## Summary of band gaps for crystals of space group R-3 that contain germanium

Calculations with PBE, carried out in CP2K, provide the band gaps of the 7 crystals of space group R-3 that contain germanium listed below. All crystal structures had been relaxed with PBEsol before the present calculations were made. The mean atomic mass listed in the table is obtained from the formula and not from the calculations.

| crystal | mean atomic mass (u) | band gap (eV) |
|---|---|---|
| Li8GeO6 | 15 | 4.22 |
| MgGeO3 | 29 | 3.85 |
| ZnGeO3 | 37 | 2.34 |
| TiGeO3 | 34 | 1.14 |
| MnGeO3 | 35 | 1.14 |
| Ge | 73 | 0.00 |
| CuGeO3 | 37 | 0.00 |

A tendency is apparent: where the band gap is larger, the mean atomic mass is usually lower. This does not hold for ZnGeO3 and TiGeO3. The band gap is 2.34 eV for ZnGeO3 and 1.14 eV for TiGeO3, whereas the mean atomic mass is 37 u for ZnGeO3 and 34 u for TiGeO3, so that the mean atomic mass of ZnGeO3 is higher. The band gaps here are from PBE, which usually gives smaller values than measurement.